### Films that contain lead: ionisation energy, band gap and electron affinity

VASP 6.6.1 calculations with r2SCAN gave the ionisation energy, band gap and electron affinity of the 10 films that contain lead set out in the table. The geometries used here come from an earlier relaxation with PBE.

```
crystal,crystal structure,film,ionisation energy (eV),band gap (eV),electron affinity (eV)
PbSbAsO6(11-20),P312,10.4 Å,7.55,2.897,4.7
SnPb4Se5(100),I4/mmm,4.4 Å,4.89,1.615,3.3
Pb2TeS(11-20),R-3m,8.9 Å,4.96,1.494,3.5
Pb2SeS(110),P4/mmm,12.2 Å,4.66,1.466,3.2
PbTe(110),rock salt,4.6 Å,4.96,1.402,3.6
Sn2Pb3SeS4(11-20),R3m,8.5 Å,4.63,1.317,3.3
PbS(001),rock salt,15.0 Å,4.54,1.121,3.4
SnPbSe2(100),P4/nmm,8.7 Å,4.61,1.010,3.6
MgBe2Pb2S5(100),C2/m,19.3 Å,5.56,0.720,4.8
GePbO4(010),Cmmm,13.7 Å,7.75,0.220,7.5
```

For electron affinity, the extremes are GePbO4(010) at 7.5 eV and Pb2SeS(110) at 3.2 eV, the former being the largest and the latter the smallest in the set. Where the ionisation energy is higher, the electron affinity is mostly larger as well, though not in every case. It does not hold for SnPb4Se5(100) against SnPbSe2(100): ionisation energy 4.89 eV against 4.61 eV, but electron affinity 3.3 eV against 3.6 eV, so the electron affinity of SnPb4Se5(100) is smaller. The 4 crystals that contain selenium have a mean electron affinity of 3.4 eV, against 4.6 eV for the others.